### Table of volumes per atom for crystals of space group Cmmm

Here the calculated volumes per atom are shown for 10 crystals of space group Cmmm. The values come from PBEsol calculations carried out in Quantum ESPRESSO 7.5. The mean atomic mass follows from the formula of each crystal, so it is known before any calculation is run.

| crystal | volume per atom (Å³) | mean atomic mass (u) |
|---|---|---|
| TaAsS4 | 20.6 | 64 |
| Mg3ZnSe4 | 19.7 | 57 |
| YCoIr4 | 16.0 | 153 |
| PtIr7 | 14.2 | 193 |
| HfTiN | 13.5 | 80 |
| ZrTiO4 | 11.5 | 34 |
| HfTiO4 | 11.4 | 48 |
| Hf2SiGeO8 | 10.5 | 49 |
| V3WO8 | 10.1 | 39 |
| Ti4CN3 | 9.4 | 31 |

The largest volume per atom in the table belongs to TaAsS4 (20.6 Å³), and the smallest to Ti4CN3 (9.4 Å³). In this table, a larger volume per atom mostly goes along with a higher mean atomic mass. One exception is TaAsS4 compared with PtIr7: its volume per atom is larger, 20.6 Å³ against 14.2 Å³, but its mean atomic mass of 64 u is lower than the 193 u of PtIr7. Among the crystals, 4 contain oxygen. Their mean volume per atom is 10.9 Å³, compared with 15.6 Å³ for the remaining ones.